Results for point defects in crystals that contain silicon: distance to the site's neighbours, change in volume per atom and maximum atomic spin moment

Below are the distance to the site's neighbours, change in volume per atom and maximum atomic spin moment of 6 point defects in crystals that contain silicon. All values were calculated at the PBEsol level with VASP.

```
crystal,crystal structure,defect,mean distance to neighbours (Å),change in volume (%),max. spin moment of an atom (μB)
SiO2,P4_12_12,25% B,1.457,-12.51,0.2
Si2SnN4,Cc,"O-doped, cell of 28 atoms",1.721,0.46,0.3
Ni2SiO4,spinel,25% Ga,1.869,1.50,1.5
In2SiGeO7,Cm,25% Mg,2.119,-1.37,0.2
FeSi,P2_13,6.25% P,2.527,-0.21,0.1
CoRuSi,P-62m,"Sb-doped, cell of 27 atoms",2.609,3.11,1.3
```

The largest change in volume per atom in the table belongs to Sb-doped CoRuSi (3.11 %), and the smallest to SiO2 with 25% B (-12.51 %). The maximum atomic spin moment and the change in volume per atom broadly rise together. Crystals with a larger maximum atomic spin moment mostly also have a larger change in volume per atom. An exception is SiO2 with 25% B: its maximum atomic spin moment (0.2 μB) is larger than that of FeSi with 6.25% P (0.1 μB), yet its change in volume per atom (-12.51 %) is smaller than that of FeSi with 6.25% P (-0.21 %). Averaged over the 3 crystals that contain oxygen, the change in volume per atom is -4.13 %. For the rest of the table the mean is 1.12 %.